Crystals with the zinc-blende structure: lattice parameter a, minimum direct gap and formation energy

The table holds the lattice parameter a, minimum direct gap and formation energy of 8 crystals with the zinc-blende structure. All values are my own calculations with r2SCAN+D3(BJ), run in GPAW 26.7.0.

| crystal | a (Å) | minimum direct gap (eV) | formation energy (eV/atom) |
|---|---|---|---|
| LiCl | 5.4303 | 6.781 | −2.098 |
| ZnO | 4.5333 | 1.152 | −1.631 |
| CdS | 5.8423 | 1.550 | −0.844 |
| MgSe | 5.9174 | 3.410 | −1.463 |
| CdTe | 6.4995 | 1.239 | −0.523 |
| BeTe | 5.6190 | 4.019 | −0.451 |
| AlSb | 6.1415 | 2.196 | −0.240 |
| MgO | 4.5536 | 4.403 | −2.852 |

Of all entries, CdTe comes out with the largest lattice parameter a (6.4995 Å), while ZnO has the smallest (4.5333 Å). As a rule, a larger lattice parameter a goes with a higher formation energy in this table. An exception I find is MgSe, whose lattice parameter a (5.9174 Å) is larger than that of BeTe (5.6190 Å) while its formation energy (−1.463 eV/atom) is lower than that of BeTe (−0.451 eV/atom). A similar lattice parameter a does not mean a similar formation energy here: ZnO has 4.5333 Å and −1.631 eV/atom, MgO has 4.5536 Å and −2.852 eV/atom.